**Films with (010) faces compared by surface energy, work function and density of states near the Fermi level**

Below are the surface energy, work function and density of states near the Fermi level of 9 films with (010) faces, all calculated in VASP at the PBE level.

```
crystal        crystal structure   film  surface energy (J/m²)  work function (eV)  DOS within 0.2 eV of the Fermi level (states/eV per atom)
TaNb3O8(010)                Cmmm  3.5 Å                  1.171                5.48                                                      0.579
TiMoP2(010)                 Imm2  5.0 Å                  2.434                4.42                                                      0.754
Hf3CN2(010)                 Immm  6.9 Å                  1.567                2.49                                                      0.252
TiTaSiGe(010)                 Cm  7.1 Å                  1.697                4.25                                                      0.812
Ta2WMo2(010)                  Cm  6.8 Å                  2.879                4.67                                                      0.977
Ta2WCN2(010)                Amm2  4.6 Å                  3.225                4.31                                                      0.983
Li3Mg2(010)                 C2/m  9.6 Å                  0.580                3.31                                                      0.489
NiPdGe2(010)              P2_1/m  7.1 Å                  1.206                4.47                                                      0.494
Hf4CN(010)                  Cmmm  3.8 Å                  2.108                3.68                                                      0.967
```

Broadly, density of states near the Fermi level and surface energy rise together, so a higher density of states near the Fermi level usually means a higher surface energy. TaNb3O8(010) goes against this: its density of states near the Fermi level is higher than that of Hf3CN2(010) (0.579 states/eV per atom against 0.252 states/eV per atom), yet its surface energy is lower (1.171 J/m² against 1.567 J/m²).